**Distance to the site's neighbours, substitution energy and change in volume per atom calculated for silicon-doped crystals**

VASP 6.6.1 calculations at the LDA level were carried out for 9 silicon-doped crystals, and the resulting distance to the site's neighbours, substitution energy and change in volume per atom are tabulated below.

| crystal | crystal structure | defect | mean distance to neighbours (Å) | substitution energy (eV) | change in volume (%) |
|---|---|---|---|---|---|
| B2PN | R3m | Si-doped, cell of 28 atoms | 1.915 | 1.79 | −0.04 |
| CeOs4P12 | Im-3 | Si-doped, cell of 34 atoms | 2.367 | 1.10 | 0.30 |
| AlGaIn4As6 | P3m1 | Si-doped, cell of 36 atoms | 2.394 | 0.77 | −0.91 |
| AlRu | CsCl type | Si-doped, cell of 32 atoms | 2.508 | −0.57 | −0.51 |
| In6As5P | C222 | Si-doped, cell of 24 atoms | 2.542 | 1.39 | −0.56 |
| In2SbP | P3m1 | Si-doped, +0.5% biaxial strain in the (0001) plane, cell of 36 atoms | 2.547 | 0.72 | −0.39 |
| TiAlRu2 | Heusler | Si-doped, cell of 32 atoms | 2.555 | −0.74 | −0.47 |
| Hf2Ru2AsP | P-6 | Si-doped, cell of 36 atoms | 2.621 | −0.22 | −0.20 |
| Al5Cu2 | P-1 | Si-doped, cell of 35 atoms | 2.690 | 0.46 | −0.44 |

The highest substitution energy in the table is found for Si-doped B2PN (1.79 eV), the lowest for Si-doped TiAlRu2 (−0.74 eV). Crystals with a higher substitution energy tend to have a smaller distance to the site's neighbours. An exception is formed by Si-doped In6As5P and Si-doped AlGaIn4As6: the substitution energy of Si-doped In6As5P (1.39 eV) is higher than that of Si-doped AlGaIn4As6 (0.77 eV), yet its distance to the site's neighbours (2.542 Å) is larger than that of Si-doped AlGaIn4As6 (2.394 Å). The energies listed are for neutral defects, the atoms being exchanged with the pure elements.